We begin with a table of 9 crystals that contain zinc, giving the mean nearest-neighbour distance, effective hole mass, minimum direct gap and effective electron mass of each as calculated with PBE in the program VASP.

```
crystal     structure  mean nearest-neighbour distance (Å)  hole mass (mₑ)  minimum direct gap (eV)  electron mass (mₑ)
Zn5Hg3S8         P3m1                                2.395           0.315                     0.49                0.09
ZnCdTeSe           Pm                                2.597           0.181                     0.56                0.07
Zn3CdSe4         Amm2                                2.509           0.199                     0.81                0.08
ZnPb4Se4S        I4mm                                2.758           0.268                     0.81                0.23
Zn2Cd2HgS5         Cm                                2.444           0.273                     0.87                0.11
Zn3Ga2O6          R3m                                1.981           0.910                     0.88                0.17
HfZn2GeO6          R3                                1.958           3.425                     2.83                0.30
Zn3CdF8         Pm-3m                                2.234           2.352                     3.13                0.38
MgHfZnSiO6         R3                                1.891           1.458                     4.03                0.41
```

The mean nearest-neighbour distance and the effective hole mass broadly move in opposite directions: the crystals with a larger mean nearest-neighbour distance are, for the most part, those with a smaller effective hole mass. This does not hold for every pair. Although the mean nearest-neighbour distance of ZnPb4Se4S (2.758 Å) is larger than that of ZnCdTeSe (2.597 Å), the effective hole mass of ZnPb4Se4S is larger: 0.268 mₑ against 0.181 mₑ. Compare Zn3Ga2O6 and HfZn2GeO6. Their mean nearest-neighbour distances are nearly equal (1.981 Å and 1.958 Å), whereas the effective hole mass is 0.910 mₑ for the one and 3.425 mₑ for the other.

Calculations of this sort leave open whether all of these crystals can be made. Some of them exist only on paper.